### Point defects in crystals that contain sulfur: gap between filled and empty levels and maximum atomic spin moment

We calculated the gap between filled and empty levels and maximum atomic spin moment of 8 point defects in crystals that contain sulfur with HSE06@PBE, using GPAW 26.7.0, and the results are listed below. All structures used here were first relaxed with r2SCAN+D3(BJ).

| crystal | crystal structure | defect | gap between filled and empty levels (eV) | max. spin moment of an atom (μB) |
|---|---|---|---|---|
| Sn4SeS7 | P3m1 | P-doped, cell of 36 atoms | 0.83 | 0.22 |
| BiSI | Pnma | Te-doped, cell of 24 atoms | 0.78 | 0.31 |
| GeS2 | Ibam | Bi-doped, cell of 36 atoms | 0.69 | 0.12 |
| Ga2SeS | P-6m2 | S-on-Ga antisite (next to 1 Ga and 3 Se), cell of 32 atoms | 1.04 | 0.23 |
| SbSI | Pnma | Si-doped, cell of 24 atoms | 1.36 | 0.24 |
| BiSBr | Pnma | S-on-Br antisite, cell of 24 atoms | 1.10 | 0.38 |
| BiSCl | Pnma | Bi vacancy, cell of 23 atoms | 0.69 | 0.13 |
| Hg3Bi2S2Cl8 | C2/m | 16.7% Pb | 0.65 | 0.16 |

The maximum atomic spin moment ranges from 0.12 μB for Bi-doped GeS2 up to 0.38 μB for the S-on-Br antisite in BiSBr. Crystals with a larger gap between filled and empty levels tend to have a larger maximum atomic spin moment as well, though not in every case. Compare the S-on-Ga antisite in Ga2SeS with Te-doped BiSI: the S-on-Ga antisite in Ga2SeS has a larger gap between filled and empty levels (1.04 eV versus 0.78 eV), and still its maximum atomic spin moment of 0.23 μB is smaller than the 0.31 μB of Te-doped BiSI.